**Films that contain phosphorus, calculated minimum direct gap and electron affinity**

GPAW 26.7.0 calculations with r2SCAN give the minimum direct gap and electron affinity listed here for 6 films that contain phosphorus. The crystal structures were relaxed beforehand with LDA.

| crystal | crystal structure | film | minimum direct gap (eV) | electron affinity (eV) |
|---|---|---|---|---|
| GaP(11-20) | wurtzite | 7.6 Å | 2.163 | 3.757 |
| Ga3AsP2(100) | I-4m2 | 7.7 Å | 1.911 | 4.104 |
| GaInAsP(11-20) | R3m | 8.1 Å | 1.764 | 3.886 |
| InP(10-10) | wurtzite | 14.3 Å | 1.426 | 3.878 |
| GaBP2(11-20) | R3m | 7.0 Å | 1.296 | 4.593 |
| Ga3SbAsP(100) | Imm2 | 10.1 Å | 0.926 | 4.172 |

The largest minimum direct gap belongs to GaP(11-20) (2.163 eV), the smallest to Ga3SbAsP(100) (0.926 eV). Crystals with a larger electron affinity mostly have a smaller minimum direct gap. The trend fails for Ga3AsP2(100) against InP(10-10). Electron affinity: 4.104 eV and 3.878 eV. Minimum direct gap: 1.911 eV and 1.426 eV. So Ga3AsP2(100) has the larger electron affinity, yet its minimum direct gap is larger.